## Calculated density and volume per atom across crystals that contain boron

The values of density and volume per atom in the table come from r2SCAN calculations in VASP on 11 crystals that contain boron. We derive the mean atomic mass from the formula, not from the calculations.

| crystal | structure | density (g/cm³) | volume per atom (Å³) | mean atomic mass (u) |
|---|---|---|---|---|
| ZrB3 | I4/mmm | 4.908 | 10.46 | 31 |
| CeCr2B2C | P4/mmm | 6.621 | 11.61 | 46 |
| YbB | Immm | 8.415 | 18.14 | 92 |
| ZrB | P6_3/mmc | 5.713 | 14.83 | 51 |
| TiB | zinc blende | 3.199 | 15.23 | 29 |
| ZrCo3B2 | P6/mmm | 7.901 | 10.15 | 48 |
| AgB2 | P6/mmm | 6.724 | 10.66 | 43 |
| BP | rock salt | 3.452 | 10.05 | 21 |
| KB3H8 | Cmcm | 1.137 | 9.69 | 7 |
| BAs | CsCl type | 5.649 | 12.60 | 43 |
| B4Bi3P | I-42m | 8.126 | 17.91 | 88 |

The density reaches its maximum for YbB (8.415 g/cm³) and its minimum for KB3H8 (1.137 g/cm³). A higher mean atomic mass tends to go with a higher density in this set. One exception involves ZrB and AgB2. The mean atomic mass of ZrB is higher (51 u against 43 u), but its density is lower (5.713 g/cm³ against 6.724 g/cm³). With a volume per atom of 14.83 Å³ against 10.66 Å³, the atoms of ZrB take up more room than those of AgB2. This outweighs their greater mass and makes ZrB the less dense crystal.